# Computed volume per atom and density across crystals of two elements

Calculated volume per atom and density are given for 17 crystals of two elements, using PBE as implemented in the unnamed plane-wave code.

| crystal | volume per atom (Å³) | density (g/cm³) |
|---|---|---|
| NaH6 (Pm-3m) | 6.9 | 1.0 |
| CaSe (zinc blende) | 35.7 | 2.8 |
| CdS (P3m1) | 26.0 | 4.6 |
| Sc2Cr (cubic Laves) | 22.2 | 3.5 |
| BI (P6/mmm) | 22.4 | 5.1 |
| WSi2 (Pnnm) | 19.5 | 6.8 |
| PtGe (rock salt) | 17.7 | 12.6 |
| Si3C2 (P-62m) | 10.9 | 3.3 |
| GaIr2 (cubic Laves) | 16.6 | 15.1 |
| Cd3N2 (P-3m1) | 15.7 | 7.7 |
| CuGe (Fd-3m) | 15.5 | 7.3 |
| LiMo3 (Cu3Au type) | 14.8 | 8.3 |
| Al5Ni (Cmmm) | 15.0 | 3.6 |
| NaSb2 (I4/mcm) | 28.3 | 5.2 |
| Hf4Ta (Pmmm) | 25.2 | 11.8 |
| B4Cl3 (P6/mmm) | 18.4 | 1.9 |
| BP (Pmma) | 10.2 | 3.4 |

No clear relation between density and volume per atom is apparent in this table. For every crystal here, the density follows from the mean atomic mass in u divided by the volume per atom in Å³, multiplied by 1.6605 to give g/cm³.